**Crystals that contain tellurium: mean nearest-neighbour distance and density**

For 12 crystals that contain tellurium, the mean nearest-neighbour distance and density given below were calculated at the PET-OMat-S level using UPET. Unlike the other columns, the mean atomic mass is determined by the formula alone.

```
crystal                     mean atomic mass (u)  mean nearest-neighbour distance (Å)  density (g/cm³)
LaFeTe3 (cubic perovskite)                115.51                               2.8127             6.84
Mg3Cd4Te6Se (Cm)                           97.65                               2.7798             4.70
AsTe3H (R-3)                               91.75                               2.3934             6.38
TeSeO2 (P4/mmm)                            59.64                               2.1809             4.53
Pb7Te6Se (C2/m)                           163.93                               3.2242             7.85
Al2TeS (Fmmm)                              53.41                               2.5901             3.47
TeS3 (R-3c)                                55.95                               2.6715             4.23
Ta2Te (P-3m1)                             163.17                               2.8542            13.30
ZnCd4Te5 (Imm2)                           115.30                               2.7927             5.49
CdTe (P3_221)                             120.00                               2.8947             6.17
ZrSnTe4 (Cmmm)                            120.06                               2.8967             5.59
Pb4Te2SeS (P4/mmm)                        149.38                               3.1785             7.70
```

The largest mean nearest-neighbour distance in the table belongs to Pb7Te6Se (3.2242 Å). The smallest belongs to TeSeO2 (2.1809 Å). A larger mean nearest-neighbour distance is, for the most part, accompanied by a higher mean atomic mass. Al2TeS and TeSeO2 run against this tendency. The mean nearest-neighbour distance of Al2TeS is larger (2.5901 Å against 2.1809 Å), yet its mean atomic mass is lower (53.41 u against 59.64 u). A further exception concerns TeS3 and AsTe3H. TeS3 has the larger mean nearest-neighbour distance (2.6715 Å against 2.3934 Å), yet its mean atomic mass (55.95 u) is lower than that of AsTe3H (91.75 u).